Crystals of space group Pm-3m, calculated volumes per atom

Calculations with PBEsol in VASP gave the volumes per atom shown here. The set covers 10 crystals of space group Pm-3m. Mean atomic mass comes from the formula, not from the calculations.

```
crystal  mean atomic mass (u)  volume per atom (Å³)
Mg3SiO                  23.40                  14.7
W3N4                    86.79                  10.5
Li3SI                   35.96                  20.5
Mg3PN                   23.58                  14.3
W                      183.84                  17.8
YbB6                    33.99                   9.8
Ga3InN                  67.60                  16.7
Zr                      91.22                  23.5
Gd                     157.25                  32.3
Tl                     204.38                  30.9
```

A larger volume per atom usually goes with a higher mean atomic mass in this table. Mg3SiO goes against this. Its volume per atom is larger than that of W3N4 (14.7 Å³ against 10.5 Å³). Yet its mean atomic mass is lower (23.40 u against 86.79 u).